Computed change in volume per atom and maximum gap near the Fermi level of point defects in crystals that contain selenium

We look at 13 point defects in crystals that contain selenium in this table. The change in volume per atom and maximum gap near the Fermi level were calculated with LDA, using GPAW.

\begin{tabular}{lrrrr}
\hline
crystal & crystal structure & defect & change in volume (\%) & max. gap near the Fermi level (eV) \\
\hline
Zn8SeS7 & P3m1 & P-doped, cell of 48 atoms & 0.01 & 1.611 \\
Zn4SeS3 & P3m1 & Cl-doped, cell of 32 atoms & 1.80 & 1.500 \\
Mg3SeS2 & P-3m1 & Te-doped, cell of 24 atoms & 2.48 & 1.313 \\
W2Se3S & P3m1 & As-doped, cell of 24 atoms & -0.94 & 0.634 \\
Ga4Se3S & P3m1 & 6.25\% Si & -0.67 & 0.631 \\
AlCuSe2 & I-42d & Si-doped, cell of 32 atoms & 0.48 & 0.579 \\
Zn2SeS & P3m1 & 25\% P & 0.02 & 0.571 \\
Cd3Te2Se & I-4m2 & 20\% Cl & 0.88 & 0.437 \\
Sn2SeS3 & P3m1 & 8.33\% I & 4.86 & 0.407 \\
Sb2TeSe2 & R-3m & 12.5\% Mg & -2.29 & 0.376 \\
Bi2SeO2 & I4/mmm & 20\% Te & 1.92 & 0.336 \\
PbSe & rock salt & 25\% I & 6.77 & 0.298 \\
GaCuSe2 & I-42d & Zn-doped, cell of 32 atoms & -0.47 & 0.247 \\
\hline
\end{tabular}

The largest change in volume per atom belongs to PbSe with 25% I (6.77 %). The smallest change in volume per atom belongs to Sb2TeSe2 with 12.5% Mg (-2.29 %). In this table, the change in volume per atom and the maximum gap near the Fermi level show no clear relation.